**Crystals that contain nitrogen: mean nearest-neighbour distance, elastic constant C11 and Poisson's ratio**

Calculations with PET-MAD-S 1.6, performed in UPET, provide the mean nearest-neighbour distance, elastic constant C11 and Poisson's ratio of the 8 crystals that contain nitrogen gathered in the following table. The mean atomic mass is not a result of the calculations but follows directly from the chemical formula.

```
crystal    structure  mean nearest-neighbour distance (Å)  C11 (GPa)  Poisson's ratio  mean atomic mass (u)
HfN        rock salt                               2.2650      536.7             0.26                    96
Y2Sc5InN8     P4/mmm                               2.2814      346.3             0.20                    39
TiSn2N4        I-42d                               1.9609      168.7             0.34                    49
Sr3SbN         Pm-3m                               2.8033      104.8             0.20                    80
ZrZnN2          P3m1                               2.0307      371.8             0.30                    46
Ga3AsPN         P3m1                               2.1737      154.7             0.27                    55
BaHfNCl          R3m                               2.5151      150.5             0.22                    91
Hf2WMoN4       P-6m2                               2.1818      482.6             0.24                    87
```

A larger mean nearest-neighbour distance generally goes along with a lower Poisson's ratio in this set. Not every pair follows this pattern. Although HfN has a larger mean nearest-neighbour distance than Hf2WMoN4, 2.2650 Å versus 2.1818 Å, its Poisson's ratio of 0.26 is higher than that of Hf2WMoN4, which is 0.24. A similar mean nearest-neighbour distance does not guarantee a similar Poisson's ratio. For HfN and Y2Sc5InN8, the mean nearest-neighbour distances are 2.2650 Å and 2.2814 Å, while the Poisson's ratios are 0.26 and 0.20.